Computed minimum direct gaps of crystals that contain indium

Here we have 9 crystals that contain indium. Their minimum direct gaps were computed with PBE0, using VASP. For the structures, we relied on a prior relaxation with r2SCAN. Unlike the other columns, the mean atomic mass needs no calculation, since the formula fixes it.

```
crystal      structure  minimum direct gap (eV)  mean atomic mass (u)
GaIn5N6          P-4m2                     1.44                  60.7
Sc4AlIn3N8          Pm                     3.12                  41.5
ScInCu2O4         P2/m                     3.59                  43.9
Mg3Zn3In4N8         C2                     1.70                  46.7
ScInO3             R32                     5.45                  41.6
InCuSe2          I-42d                     1.34                  84.1
In3SbAs2         I-4m2                     0.70                 102.7
AlIn5As5P           Pm                     1.43                  83.9
Y2GaInO6            R3                     5.35                  45.8
```

For the minimum direct gap, the extremes are ScInO3 (5.45 eV) and In3SbAs2 (0.70 eV). The minimum direct gap and the mean atomic mass tend to move in opposite directions: where the minimum direct gap is larger, the mean atomic mass is mostly lower. The tendency does not hold for Y2GaInO6 compared with Sc4AlIn3N8. Although the minimum direct gap of Y2GaInO6 is larger, at 5.35 eV against 3.12 eV, its mean atomic mass of 45.8 u is higher than the 41.5 u of Sc4AlIn3N8. Among the crystals that contain oxygen, 3 in number, the mean minimum direct gap is 4.80 eV. For the other crystals it is 1.62 eV.